Formation energy, density, mean nearest-neighbour distance and band gap computed for crystals that contain oxygen

For 13 crystals that contain oxygen, formation energy, density, mean nearest-neighbour distance and band gap were computed at the r2SCAN level with VASP, as listed below.

```
crystal                   formation energy (eV/atom)  density (g/cm³)  mean nearest-neighbour distance (Å)  band gap (eV)
Ba2WPbO6 (I4/m)                                -2.58              7.8                                2.148          2.356
Sr2NbInO6 (P4/mmm)                             -2.84              5.8                                2.150          0.455
Nb3RuO8 (Immm)                                 -2.52              6.1                                2.007          0.000
BaTi3Pb2O9 (Cmmm)                              -2.86              7.5                                2.137          2.036
InBiO3 (Cm)                                    -1.52              7.6                                2.095          2.844
Sr2NbSnO6 (P4/mmm)                             -2.78              6.0                                2.197          0.000
Li8SnPbO8 (Amm2)                               -1.93              4.4                                1.947          2.353
NaO (P4/mmm)                                   -0.81              3.2                                2.240          0.000
ScBiO3 (P-3m1)                                 -2.40              7.6                                2.232          2.172
Sc3AlCd2O8 (R-3m)                              -3.01              4.9                                2.037          3.052
TaNbW2S2O6 (Cm)                                -1.89              8.4                                2.054          0.000
SrO2 (I4/mmm)                                  -2.13              4.7                                1.865          3.494
LuYO3 (cubic perovskite)                       -3.09              7.1                                2.264          1.200
```

The formation energy and the mean nearest-neighbour distance do not follow each other in any clear way here. The formation energy ranges from -3.09 eV/atom for LuYO3 to -0.81 eV/atom for NaO.